### Calculated density and degree of spin polarisation near the Fermi level of crystals of three elements

The table lists density and degree of spin polarisation near the Fermi level for 14 crystals of three elements, calculated with PBE+D3(BJ) in VASP 6.6.1.

| crystal | density (g/cm³) | degree of spin polarisation (%) |
|---|---|---|
| VClO (Pmmn) | 3.516 | 100 |
| FeNiO4 (R-3m) | 4.794 | 100 |
| ZnCu2Cl6 (C2/m) | 3.634 | 97 |
| VSbS4 (P3m1) | 4.190 | 44 |
| VSnSe4 (C2/m) | 6.027 | 41 |
| VTeSe (R3m) | 6.630 | 35 |
| VSeS (P6_3mc) | 5.033 | 34 |
| InCuBr4 (P3m1) | 5.324 | 33 |
| CdNiO4 (Amm2) | 6.028 | 17 |
| VInTe4 (P2/m) | 6.903 | 12 |
| Mn2Sb2Te5 (P-3m1) | 6.644 | 12 |
| TaReSe4 (P-6m2) | 9.306 | 10 |
| Fe4Te3S (P4mm) | 6.831 | 7 |
| V2TeSe3 (P3m1) | 6.462 | 2 |

If the table is split, the 3 crystals that contain oxygen come to a mean degree of spin polarisation near the Fermi level of 72 %, the rest to 30 %. In this table, a higher degree of spin polarisation near the Fermi level usually comes with a lower density. Not every pair fits. Although the degree of spin polarisation near the Fermi level of VInTe4 is higher than that of V2TeSe3 (12 %, 2 %), its density, 6.903 g/cm³, is higher than the 6.462 g/cm³ of V2TeSe3. Compared with VSeS, VSnSe4 too combines a higher degree of spin polarisation near the Fermi level (41 % against 34 %) with a higher density (6.027 g/cm³ against 5.033 g/cm³).